The table lists the surface energy and minimum direct gap of 7 films with (100) faces that contain oxygen, calculated with PBEsol in the unnamed code.

| crystal | crystal structure | film | surface energy (J/m²) | minimum direct gap (eV) |
|---|---|---|---|---|
| LaZnPO(100) | P4/nmm | 12.0 Å | 1.0 | 1.028 |
| TiWO4(100) | Imm2 | 8.0 Å | 0.6 | 0.362 |
| SiGeO4(100) | Pmn2_1 | 8.3 Å | 2.3 | 1.166 |
| MgZn4O5(100) | I-4 | 14.4 Å | 1.8 | 1.143 |
| Sr2Ca2Bi2O(100) | Imm2 | 9.6 Å | 0.7 | 0.269 |
| Y2O3(100) | C2/m | 11.3 Å | 1.2 | 3.603 |
| GeO2(100) | rutile | 6.6 Å | 1.1 | 2.440 |

The largest minimum direct gap in the table belongs to Y2O3(100) (3.603 eV), the smallest minimum direct gap to Sr2Ca2Bi2O(100) (0.269 eV). Minimum direct gap and surface energy are positively correlated in this set: crystals whose minimum direct gap is larger mostly have a higher surface energy.

The trend does not hold for Y2O3(100) and SiGeO4(100). Although the minimum direct gap of Y2O3(100), 3.603 eV, is larger than that of SiGeO4(100), 1.166 eV, the surface energy of Y2O3(100) (1.2 J/m²) is lower than that of SiGeO4(100) (2.3 J/m²). GeO2(100) and MgZn4O5(100) form another such case. With 2.440 eV, GeO2(100) has a larger minimum direct gap than MgZn4O5(100) with 1.143 eV, but its surface energy is lower, at 1.1 J/m² against 1.8 J/m².